# Calculated formation energies for crystals of space group C2/m

The table below gives the formation energies of 16 crystals of space group C2/m, calculated with PBEsol in Quantum ESPRESSO. The mean atomic mass in the table is not a calculated result. It follows directly from the chemical formula.

| crystal | mean atomic mass (u) | formation energy (eV/atom) |
|---|---|---|
| Ba2MoSnP4O16 | 36 | -2.435 |
| Ti5NbN6 | 35 | -1.838 |
| Nb2W3 | 147 | -0.059 |
| Sc5B2N7 | 25 | -1.278 |
| La4GaCuO8 | 58 | -2.774 |
| Zr6AlSb | 87 | -0.341 |
| Al5GaN6 | 24 | -1.207 |
| Li5NbO5 | 19 | -2.337 |
| Li2FeSe3 | 51 | -0.676 |
| Zn2Ge3 | 70 | 0.190 |
| Nb2Te3 | 114 | -0.446 |
| Mg2P2O7 | 20 | -2.630 |
| Ni3Sn4 | 93 | -0.280 |
| HfTiSn2S8 | 60 | -0.893 |
| In2Cd | 114 | 0.031 |
| Au2As2P | 115 | 0.048 |

- On the whole, formation energy and mean atomic mass move in the same direction here. Crystals with a higher formation energy mostly show a higher mean atomic mass.
- A counterexample is Al5GaN6, which has a higher formation energy than La4GaCuO8 (-1.207 eV/atom against -2.774 eV/atom) and still a mean atomic mass that is lower (24 u against 58 u).
- Zn2Ge3 and Nb2Te3 likewise do not follow the tendency. With 0.190 eV/atom, Zn2Ge3 has the higher formation energy (compared with -0.446 eV/atom for Nb2Te3), but the mean atomic mass of Zn2Ge3 is lower, 70 u as opposed to 114 u.